### Calculated maximum atomic spin moment and density of states near the Fermi level for point defects in crystals that contain cobalt

Below are calculated maximum atomic spin moment and density of states near the Fermi level for 12 point defects in crystals that contain cobalt. Method: LDA, program: SIESTA 5.4.2. All structures come from an earlier relaxation with PBE.

```
crystal      crystal structure                               defect  max. spin moment of an atom (μB)  DOS within 0.4 eV of the Fermi level (states/eV per atom)
TiCoSi                   P-62m           As-doped, cell of 27 atoms                             0.001                                                       0.78
TaCo2              cubic Laves           Nb-doped, cell of 24 atoms                             0.001                                                       1.48
NbCo2              cubic Laves  Nb-on-Co antisite, cell of 24 atoms                             0.003                                                       1.45
Al2CoCu                 P4/mmm  Cu-on-Co antisite, cell of 32 atoms                             0.004                                                       0.41
Co6WMo                   P-6m2                             16.7% Ni                             0.004                                                       0.96
Al2CoNi                   P2/m                               25% Cu                             0.260                                                       0.77
Al6CoRh3Ru2               Pmmm                             16.7% Fe                             1.537                                                       0.44
Co2NiCu3                 P-3m1                               25% Pd                             1.610                                                       0.86
AlCoIr2                  P-3m1           Ni-doped, cell of 32 atoms                             1.651                                                       0.91
TiCrCo4                  F-43m  Co-on-Ti antisite, cell of 24 atoms                             2.105                                                       1.80
Fe3CoNiPd                 Amm2                               25% Pt                             2.752                                                       1.00
CoNiF4                    Cmmm           Cr-doped, cell of 24 atoms                             2.910                                                       0.77
```

Sorting by density of states near the Fermi level tells little about maximum atomic spin moment. The two look unrelated in this set. Of all the crystals here, the Cu-on-Co antisite in Al2CoCu has the lowest density of states near the Fermi level, 0.41 states/eV per atom, and the Co-on-Ti antisite in TiCrCo4 the highest, 1.80 states/eV per atom.